**Calculated volume per atom and density for crystals of space group P4/mmm**

The following table gives the volume per atom and density of 10 crystals of space group P4/mmm. The values are results of PET-MAD-S 1.6 calculations carried out in UPET. The mean atomic mass is not a calculated result. It follows directly from the chemical formula.

| crystal | volume per atom (Å³) | density (g/cm³) | mean atomic mass (u) |
|---|---|---|---|
| BaSrTi2O6 | 12.331 | 5.61 | 41.67 |
| Al3CoNi2 | 11.582 | 6.15 | 42.88 |
| Na2CuBiF6 | 17.115 | 4.20 | 43.25 |
| TiNbSiC | 13.605 | 5.52 | 45.22 |
| BaSnSO2 | 17.831 | 5.96 | 64.02 |
| BaSrTa2O6 | 13.331 | 8.51 | 68.28 |
| Mg3ScAg4 | 18.570 | 6.14 | 68.67 |
| HfSnPb2O6 | 13.826 | 9.70 | 80.76 |
| Li2InPb | 20.862 | 6.68 | 83.97 |
| Cd2TeSe | 25.692 | 6.97 | 107.85 |

Sorting the table by mean atomic mass shows the volume per atom increasing for the most part. The tendency fails for BaSrTa2O6 relative to Na2CuBiF6: the mean atomic mass is higher for BaSrTa2O6 (68.28 u, as against 43.25 u), whereas the volume per atom is smaller (13.331 Å³, as against 17.115 Å³).

Calculations such as these leave open whether all of the crystals can be produced. Some exist only on paper.